The table below lists the density and mean nearest-neighbour distance of 8 crystals of space group P3m1, as calculated with PBEsol in VASP. It should be kept in mind that the mean atomic mass is determined by the formula, not by the calculations.

| crystal | mean atomic mass (u) | density (g/cm³) | mean nearest-neighbour distance (Å) |
|---|---|---|---|
| Al2BN3 | 17.8 | 3.29 | 1.7198 |
| Si15Ge | 30.9 | 2.54 | 2.3537 |
| AlGa2PN2 | 37.6 | 4.56 | 2.0038 |
| NbSi4Ge2C3 | 38.7 | 4.70 | 2.0817 |
| Co3SiGe | 55.5 | 7.70 | 2.2799 |
| Ga8As7N | 68.5 | 5.43 | 2.2885 |
| Cr5FeTe3Se3 | 78.0 | 7.03 | 2.6057 |
| Ni3Pt2Si3Ge2 | 79.6 | 8.80 | 2.3863 |

As a rule, though with some exceptions, the crystals with a higher mean atomic mass are also those with a higher density. One departure concerns Si15Ge and Al2BN3. With a mean atomic mass of 30.9 u, Si15Ge exceeds Al2BN3 (17.8 u), while its density, at 2.54 g/cm³, is lower than that of Al2BN3, at 3.29 g/cm³. The lower density of Si15Ge relative to Al2BN3, despite its heavier atoms, follows from its volume per atom of 20.193 Å³, compared with 8.995 Å³. Density being mean atomic mass over volume per atom, no further explanation is required. The density ranges from 2.54 g/cm³ for Si15Ge to 8.80 g/cm³ for Ni3Pt2Si3Ge2.